For 12 crystals of space group I4/mmm, the Fermi velocity and mean nearest-neighbour distance were calculated in GPAW with WC, and the table collects the results. The mean atomic mass came from the formula, not from the calculations.

| crystal | mean Fermi velocity (×10⁵ m/s) | mean atomic mass (u) | mean nearest-neighbour distance (Å) |
|---|---|---|---|
| TiAl2 | 4.5 | 33.94 | 2.7832 |
| Al2Cu | 11.6 | 39.17 | 2.6138 |
| Al2Mo | 3.0 | 49.97 | 2.6753 |
| TiTaAl2 | 3.9 | 70.70 | 2.8048 |
| TaAl2Cu | 2.7 | 74.61 | 2.6743 |
| TiIn2 | 3.6 | 92.50 | 2.9324 |
| TaNi2 | 4.2 | 99.45 | 2.5756 |
| TaAl2Pt | 3.6 | 107.50 | 2.7952 |
| Sn | 15.4 | 118.71 | 3.2872 |
| HfPd2 | 4.1 | 130.44 | 2.7800 |
| Hf2Au | 4.9 | 184.65 | 2.9495 |
| HfAu2 | 3.0 | 190.81 | 2.8910 |

We saw no clear link between the Fermi velocity and the mean nearest-neighbour distance of these crystals. Of all entries, the Fermi velocity was highest for Sn (15.4 ×10⁵ m/s) and lowest for TaAl2Cu (2.7 ×10⁵ m/s).